With r2SCAN in VASP, we calculate the minimum direct gap, mean nearest-neighbour distance, effective electron mass and effective hole mass of 10 sheets that contain tin and list them below.

<table>
<tr><th>crystal</th><th>minimum direct gap (eV)</th><th>mean nearest-neighbour distance (Å)</th><th>electron mass (mₑ)</th><th>hole mass (mₑ)</th></tr>
<tr><td>Sn2BiPCl2</td><td>0.7</td><td>2.45</td><td>0.11</td><td>0.1</td></tr>
<tr><td>Sn2AsPCl2</td><td>1.9</td><td>2.40</td><td>0.13</td><td>0.2</td></tr>
<tr><td>CdSnS2</td><td>2.4</td><td>2.50</td><td>0.37</td><td>0.6</td></tr>
<tr><td>GeSn2Se3S3</td><td>1.4</td><td>2.52</td><td>0.33</td><td>0.5</td></tr>
<tr><td>Sn2SbPCl2</td><td>1.1</td><td>2.44</td><td>0.14</td><td>0.2</td></tr>
<tr><td>ZrHfSn2Se8</td><td>1.3</td><td>2.67</td><td>0.60</td><td>0.3</td></tr>
<tr><td>GaSnSbS4</td><td>1.0</td><td>2.64</td><td>0.56</td><td>0.4</td></tr>
<tr><td>ZrSn2S6</td><td>1.4</td><td>2.57</td><td>0.73</td><td>0.4</td></tr>
<tr><td>ZrHfSn2S8</td><td>1.9</td><td>2.54</td><td>0.80</td><td>0.4</td></tr>
<tr><td>TiSn3S8</td><td>1.3</td><td>2.52</td><td>0.45</td><td>0.3</td></tr>
</table>

Crystals with a larger effective electron mass mostly have a larger mean nearest-neighbour distance as well. Compare ZrHfSn2S8 and ZrHfSn2Se8. The effective electron mass of ZrHfSn2S8 is larger, 0.80 mₑ against 0.60 mₑ, but its mean nearest-neighbour distance is smaller: 2.54 Å against 2.67 Å. The mean effective electron mass comes to 0.13 mₑ for the 3 crystals that contain chlorine, against 0.55 mₑ for the rest.